The rows hold 6 crystals of space group I4/mmm. Their densities of states near the Fermi level are calculated values, obtained with LAK in VASP. The geometries come from an earlier relaxation with r2SCAN. The mean atomic mass was not computed. It is read off the chemical formula. These calculations do not show whether all of these crystals can be made. Some exist only on paper.

| crystal | mean atomic mass (u) | DOS within 0.2 eV of the Fermi level (states/eV per atom) |
|---|---|---|
| NiAuSn | 125 | 0.63 |
| Ba2CuCl2O2 | 63 | 0.13 |
| Sr2CuCl2O2 | 49 | 0.12 |
| Sc2Al4FeGe2 | 44 | 0.40 |
| Ca2CuCl2O2 | 35 | 0.12 |
| Mg2CuCl2O2 | 31 | 0.12 |

Density of states near the Fermi level and mean atomic mass go together, as a rule. A higher density of states near the Fermi level mostly comes with a higher mean atomic mass. Sc2Al4FeGe2 and Ba2CuCl2O2 go against this. Sc2Al4FeGe2 has the higher density of states near the Fermi level (0.40 states/eV per atom against 0.13 states/eV per atom) but the lower mean atomic mass (44 u against 63 u).